Calculations with HSE06@PBE in GPAW 26.7.0 give the electron affinity, minimum direct gap and ionisation energy of 11 films that contain rubidium, collected in the table below. The atoms sit where a prior relaxation with PBE placed them.

| crystal | crystal structure | film | electron affinity (eV) | minimum direct gap (eV) | ionisation energy (eV) |
|---|---|---|---|---|---|
| Rb2TeCl6(111) | Fm-3m | 18.3 Å | 3.25 | 3.556 | 6.7 |
| CsRbH2(11-20) | R-3m | 8.8 Å | 0.79 | 2.993 | 3.8 |
| CsRbAu2Se2(010) | – | 11 Å, Rb at the surface | 2.24 | 2.429 | 4.7 |
| Rb2SnF6(10-10) | P-3m1 | 21.4 Å | 1.75 | 7.572 | 9.3 |
| RbLuSO(11-20) | R3m | 5.5 Å | 2.02 | 2.954 | 5.0 |
| RbKGeF6(11-20) | P3m1 | 5.9 Å | 1.71 | 7.662 | 9.4 |
| RbNaHI(110) | P4mm | 6.1 Å | 1.17 | 4.200 | 5.3 |
| CsRbI2(11-20) | R-3m | 8.1 Å | 1.62 | 4.086 | 5.7 |
| CsRbF2(11-20) | R-3m | 4.2 Å | 0.80 | 6.317 | 7.1 |
| RbKCl2(110) | P4/mmm | 9.8 Å | 1.10 | 5.984 | 7.1 |
| CsRbO(11-20) | – | 8 Å, Rb at the surface | 1.31 | 1.672 | 2.9 |

Where the ionisation energy is higher, the minimum direct gap is mostly larger too. Not every pair fits. With an ionisation energy of 6.7 eV, Rb2TeCl6(111) is ahead of RbNaHI(110) at 5.3 eV, but its minimum direct gap of 3.556 eV is smaller than the 4.200 eV of RbNaHI(110). Among the 3 crystals that contain fluorine, the mean ionisation energy is 8.6 eV. For all the others it is 5.2 eV.